## Calculated Poisson's ratio and mean nearest-neighbour distance for crystals of four elements

Here are Poisson's ratio and mean nearest-neighbour distance for 7 crystals of four elements. Every value was calculated with MACE-MPA-0, using MACE.

| crystal | structure | Poisson's ratio | mean nearest-neighbour distance (Å) |
|---|---|---|---|
| HfTiNbN3 | I4mm | 0.32 | 2.1566 |
| Ca4SeS3O12 | Pm | 0.31 | 1.7526 |
| Li2GaInO4 | C2/m | 0.26 | 2.0671 |
| ZrIr2MoSi2 | Pmn2_1 | 0.31 | 2.5018 |
| SiGe2SnO8 | P1 | 0.21 | 1.7269 |
| CoNiSiGe | Pm | 0.31 | 2.3074 |
| BaSi3GeO9 | P-6c2 | 0.28 | 1.7344 |

HfTiNbN3 has the highest Poisson's ratio here (0.32), and SiGe2SnO8 the lowest (0.21). By and large, the mean nearest-neighbour distance is larger for crystals whose Poisson's ratio is higher.

Against the tendency, HfTiNbN3 and ZrIr2MoSi2 stand the other way round in mean nearest-neighbour distance: HfTiNbN3 has the higher Poisson's ratio (0.32 vs. 0.31), but a mean nearest-neighbour distance of 2.1566 Å, which is smaller than 2.5018 Å. Mean Poisson's ratio: 0.27 for the 4 crystals that contain oxygen, 0.31 for all the others.